## Calculated volume per atom, bulk modulus, Debye temperature and estimated Vickers hardness of crystals that contain tin

Below are the volume per atom, bulk modulus, Debye temperature and estimated Vickers hardness of 9 crystals that contain tin. They were calculated, not measured. The method was PET-MAD-S 1.6, and the program was UPET.

| crystal | volume per atom (Å³) | bulk modulus (GPa) | elastic Debye temperature (K) | estimated Vickers hardness (GPa) |
|---|---|---|---|---|
| GeSn (wurtzite) | 29.1 | 50.86 | 240.99 | 4.1 |
| SiSn (wurtzite) | 27.4 | 58.88 | 284.85 | 4.5 |
| Si3GeSn2 (Imm2) | 25.2 | 64.24 | 326.66 | 5.5 |
| Si4Ge5Sn (I-4) | 22.6 | 72.04 | 365.55 | 6.4 |
| Si3Sn (P-4m2) | 23.5 | 72.32 | 393.26 | 6.3 |
| SnC (zinc blende) | 16.1 | 133.93 | 464.21 | 12.8 |
| Si2GeSnC2 (I-4m2) | 15.3 | 130.38 | 550.77 | 12.7 |
| SiGe4SnN8 (I-4) | 11.6 | 203.31 | 618.37 | 15.1 |
| Si4SnC5 (Cm) | 11.4 | 194.64 | 885.80 | 23.7 |

In most pairs of crystals, the one with the higher estimated Vickers hardness has the smaller volume per atom. SnC does not fit this pattern when set beside Si2GeSnC2. Its estimated Vickers hardness is higher, 12.8 GPa against 12.7 GPa. Its volume per atom is larger, 16.1 Å³ against 15.3 Å³.